The table lists Young's modulus, elastic constant C12 and volume per atom for 8 crystals that contain lanthanum. All values were calculated at the r2SCAN level with the unnamed plane-wave code.

<table>
<tr><th>crystal</th><th>Young's modulus (GPa)</th><th>C12 (GPa)</th><th>volume per atom (Å³)</th></tr>
<tr><td>AcLa7 (Fm-3m)</td><td>29.9</td><td>18.61</td><td>37.857</td></tr>
<tr><td>ThLaAg4 (P6/mmm)</td><td>63.6</td><td>73.16</td><td>23.694</td></tr>
<tr><td>LaBi (rock salt)</td><td>75.2</td><td>15.25</td><td>36.938</td></tr>
<tr><td>LaIn3 (Cu3Au type)</td><td>77.7</td><td>35.83</td><td>27.072</td></tr>
<tr><td>La4Y2O9 (R3)</td><td>102.3</td><td>135.95</td><td>15.486</td></tr>
<tr><td>KLaSn2O6 (P4/mmm)</td><td>240.7</td><td>84.64</td><td>13.381</td></tr>
<tr><td>LaRu3B2 (P6/mmm)</td><td>265.5</td><td>171.65</td><td>13.569</td></tr>
<tr><td>LaAlO3 (cubic perovskite)</td><td>352.2</td><td>137.09</td><td>10.861</td></tr>
</table>

Volume per atom ranges from 10.861 Å³ for LaAlO3 to 37.857 Å³ for AcLa7. The data show a general tendency for Young's modulus to fall as volume per atom rises. LaBi departs from the tendency relative to ThLaAg4: volume per atom 36.938 Å³ against 23.694 Å³, Young's modulus 75.2 GPa against 63.6 GPa. Its Young's modulus is thus higher although its volume per atom is larger.